The formation energy and net spin moment per atom of 11 crystals that contain titanium follow. They were calculated with VASP 6.6.1, using PBE.

```
crystal                 formation energy (eV/atom)  net moment per atom (μB)
Hf3Ti6Fe4As (P6_3/mmc)                      −0.305                     0.148
Ti6Ni16Ge7 (Fm-3m)                          −0.488                     0.000
LaTiAl2O6 (R32)                             −2.939                     0.100
TiFe2Pt3Rh2 (Ibam)                          −0.385                     0.852
Ti2GaCuO6 (P4/mmm)                          −1.733                     0.025
TiNbO4 (Pca2_1)                             −2.796                     0.118
Zr2TiZn (R-3m)                              −0.030                     0.000
ZrTi2Cr2N5 (R3m)                            −1.191                     0.429
Zr3TiMn8 (P3m1)                             −0.192                     0.384
TiMn2Co4Sb (P4/nmm)                         −0.198                     1.373
Y2TiNiO6 (P2_1/c)                           −2.890                     0.200
```

The net spin moment per atom does not predict the formation energy here. No clear tendency is visible. Crystals that contain oxygen: 4 entries, mean formation energy −2.590 eV/atom. All others: mean formation energy −0.398 eV/atom. The formation energy is highest for Zr2TiZn, −0.030 eV/atom, and lowest for LaTiAl2O6, −2.939 eV/atom.